The electron affinity, ionisation energy and band gap shown below were not measured but calculated, with PBE+U in SIESTA, for 12 films that contain oxygen. Before these calculations, the crystal structures had already been relaxed with a different method, PBE.

```
crystal         crystal structure    film  electron affinity (eV)  ionisation energy (eV)  band gap (eV)
Mg2Ti3O8(100)                C2/m   4.9 Å                    1.99                   5.228            3.2
Sr2HfTiO6(100)               I4/m   8.5 Å                    2.58                   5.728            3.1
SrTiO3(100)                I4/mcm   8.3 Å                    3.04                   5.792            2.7
MgCoO2(100)                Pmn2_1   9.8 Å                    3.11                   4.489            1.4
ZrTiO4(100)                Pmn2_1   7.9 Å                    3.14                   7.079            3.9
MgTiO3(100)                  C2/m  12.7 Å                    3.69                   7.319            3.6
TiZnO3(010)                Pna2_1   7.6 Å                    3.81                   6.982            3.2
Li2VO3(010)                    Cc   8.5 Å                    3.88                   5.051            1.2
TiGe2O6(001)                   C2  17.6 Å                    4.15                   8.019            3.9
V2Mn2O7(110)                 C2/m  10.2 Å                    4.32                   6.013            1.7
HfTiO4(100)                  P2_1  14.8 Å                    4.59                   7.163            2.6
NaCuO2(100)                  C2/m   8.6 Å                    5.06                   5.723            0.7
```

Averaged over the 8 crystals that contain titanium, the band gap is 3.3 eV. For all the other crystals, the average is 1.2 eV. As a rule of thumb for this table, a larger band gap mostly comes with a higher ionisation energy, even if not every pair of crystals follows it. An exception can be found in Mg2Ti3O8(100) and V2Mn2O7(110). With 3.2 eV, Mg2Ti3O8(100) has a larger band gap than V2Mn2O7(110) with 1.7 eV, yet its ionisation energy (5.228 eV) is lower than the ionisation energy of V2Mn2O7(110) (6.013 eV).